Change in volume per atom and distance to the site's neighbours of lanthanum-doped crystals

The table lists the change in volume per atom and distance to the site's neighbours of 6 lanthanum-doped crystals, calculated with PET-MAD-S 1.6+D3(BJ) in UPET.

```
crystal     crystal structure                                                               defect  change in volume (%)  mean distance to neighbours (Å)
YAlO3                    Imma                                           La-doped, cell of 40 atoms                  0.97                            2.431
HfS2                CdI2 type                                           La-doped, cell of 27 atoms                  1.92                            2.841
ThPtSn           half-Heusler                                           La-doped, cell of 24 atoms                  0.32                            2.987
Ba2SrZr3O9             P4/mmm                                           La-doped, cell of 30 atoms                 -0.56                            2.879
HfSnS4                   P2/m  La-doped, +1.5% biaxial strain in the (100) plane, cell of 24 atoms                  1.21                            2.834
BaLiF3       cubic perovskite                                           La-doped, cell of 40 atoms                 -1.39                            2.668
```

The distance to the site's neighbours ranges from 2.431 Å for La-doped YAlO3 up to 2.987 Å for La-doped ThPtSn. In this set the distance to the site's neighbours does not follow the change in volume per atom in any clear way.